Each of the 19 films with (110) faces in the table has its mean nearest-neighbour distance and surface energy listed, as calculated with PET-OMat-S in UPET.

| crystal | crystal structure | film | mean nearest-neighbour distance (Å) | surface energy (J/m²) |
|---|---|---|---|---|
| TeSe(110) | P4/mmm | 11.5 Å | 2.91 | 0.2 |
| Ti3Sn(110) | Fm-3m | 6.9 Å | 2.80 | 1.4 |
| Zn2AuPd(110) | Heusler | 4.4 Å | 2.69 | 0.8 |
| LiPd2Bi(110) | P4/mmm | 4.8 Å | 2.63 | 0.4 |
| GaAgTe2(110) | I-42d | 4.5 Å | 2.61 | 0.2 |
| CoPt(110) | P4/mmm | 9.4 Å | 2.61 | 2.2 |
| CuAuPtRu(110) | Pmm2 | 4.5 Å | 2.58 | 1.3 |
| TaWMo(110) | Fmm2 | 5.3 Å | 2.56 | 3.0 |
| Mn2GaCo(110) | F-43m | 4.0 Å | 2.50 | 1.8 |
| Cu(110) | fcc | 5.1 Å | 2.48 | 1.7 |
| AlAs(110) | zinc blende | 18.2 Å | 2.47 | 0.7 |
| GaCo(110) | CsCl type | 6.1 Å | 2.46 | 1.4 |
| AlCo(110) | CsCl type | 16.2 Å | 2.44 | 2.1 |
| CuInS2(110) | I-42d | 7.8 Å | 2.31 | 0.4 |
| ZrHf2CN2(110) | I4mm | 6.8 Å | 2.25 | 1.3 |
| ZrN(110) | rock salt | 16.3 Å | 2.24 | 2.3 |
| Zn3SO2(110) | Cmc2_1 | 5.2 Å | 1.99 | 0.5 |
| VMnN(110) | I4_1md | 7.0 Å | 1.90 | 2.1 |
| In2Si2O7(110) | C2/m | 5.2 Å | 1.73 | 0.8 |

In this table, the surface energy and the mean nearest-neighbour distance are not related in any clear way. The mean nearest-neighbour distance ranges from 1.73 Å for In2Si2O7(110) up to 2.91 Å for TeSe(110).